# Debye temperature, bulk modulus, density and Poisson's ratio in crystals that contain aluminium from calculations

Here, 8 crystals that contain aluminium are listed with their Debye temperature, bulk modulus, density and Poisson's ratio. Each value was computed with rev-vdW-DF2 in CP2K 2026.2.

| crystal | structure | elastic Debye temperature (K) | bulk modulus (GPa) | density (g/cm³) | Poisson's ratio |
|---|---|---|---|---|---|
| Sc2AlN3 | P-3m1 | 904 | 215 | 4.23 | 0.214 |
| AlRu | CsCl type | 513 | 202 | 7.85 | 0.278 |
| GaAlN2 | P-4m2 | 718 | 182 | 4.63 | 0.250 |
| LuAl2 | cubic Laves | 380 | 86 | 6.66 | 0.203 |
| YAl2 | cubic Laves | 471 | 80 | 3.90 | 0.203 |
| CaAl2 | cubic Laves | 484 | 52 | 2.44 | 0.192 |
| Li2AlAg | F-43m | 351 | 50 | 3.95 | 0.267 |
| Mg2AlIn | P2/m | 271 | 42 | 3.54 | 0.305 |

The highest density in the table belongs to AlRu (7.85 g/cm³). The lowest density belongs to CaAl2 (2.44 g/cm³). The columns for bulk modulus and density show a trend. The density mostly increases as the bulk modulus increases. One exception can be seen when Sc2AlN3 is compared with LuAl2. Sc2AlN3 has the higher bulk modulus, 215 GPa against 86 GPa. But its density is lower, 4.23 g/cm³ against 6.66 g/cm³.